## Calculated net spin moment per atom, mean nearest-neighbour distance and effective hole mass of crystals that contain manganese

This table holds net spin moment per atom, mean nearest-neighbour distance and effective hole mass of 7 crystals that contain manganese, all worked out by calculation in VASP with PBEsol.

\begin{tabular}{lrrrr}
\hline
crystal & structure & net moment per atom (μB) & mean nearest-neighbour distance (Å) & hole mass (mₑ) \\
\hline
MnCdS2 & R3m & 1.2 & 2.42 & 0.2 \\
MgMnTe2 & P3m1 & 1.2 & 2.73 & 0.3 \\
MnAg2GeS4 & I-42m & 0.6 & 2.42 & 0.7 \\
MnSiN2 & Pna2\_1 & 0.0 & 1.82 & 1.2 \\
Sr3Mn2O8 & R-3m & 0.3 & 1.87 & 2.1 \\
MgMnO3 & I4/mcm & 0.0 & 1.91 & 2.3 \\
MnTl4SnF12 & R-3m & 0.2 & 2.14 & 2.5 \\
\hline
\end{tabular}

As a rule, though with exceptions, a crystal with a larger net spin moment per atom here also has a larger mean nearest-neighbour distance. One exception: Sr3Mn2O8 has a larger net spin moment per atom than MgMnO3, 0.3 μB against 0.0 μB, but a smaller mean nearest-neighbour distance, 1.87 Å against 1.91 Å. The mean nearest-neighbour distance ranges from 1.82 Å for MnSiN2 to 2.73 Å for MgMnTe2.